Results for degree of spin polarisation near the Fermi level, density of states near the Fermi level and net spin moment per atom of crystals that contain cobalt

The degree of spin polarisation near the Fermi level, density of states near the Fermi level and net spin moment per atom of 7 crystals that contain cobalt were calculated with PBEsol by means of FLEUR. The values are reported in the table below. Relaxation of the crystal structures had been carried out with PBE before the present calculations were made.

| crystal | structure | degree of spin polarisation (%) | DOS within 0.2 eV of the Fermi level (states/eV per atom) | net moment per atom (μB) |
|---|---|---|---|---|
| MnAl4CoNi4 | P4mm | 6.2 | 0.50 | 0.449 |
| Fe7Co | Im-3m | 28.9 | 0.77 | 2.270 |
| MnFeCoPt | P4mm | 53.7 | 0.72 | 2.180 |
| Co2NiCu | P-6m2 | 64.7 | 0.95 | 1.002 |
| Co3NiCu4 | P4/mmm | 64.9 | 1.12 | 0.677 |
| Fe2Co2Au3 | I4mm | 68.7 | 1.03 | 1.322 |
| Fe5CoRh4 | P4/m | 74.8 | 0.94 | 2.128 |

The largest net spin moment per atom in the table is found for Fe7Co (2.270 μB), and the smallest net spin moment per atom for MnAl4CoNi4 (0.449 μB). The density of states near the Fermi level and the net spin moment per atom do not appear to be related in any clear way for the crystals listed here. The comparison of Co2NiCu with Fe5CoRh4 is instructive. With a density of states near the Fermi level of 0.95 states/eV per atom and 0.94 states/eV per atom, respectively, the two are almost alike in this respect, but their net spin moments per atom of 1.002 μB and 2.128 μB are clearly distinct.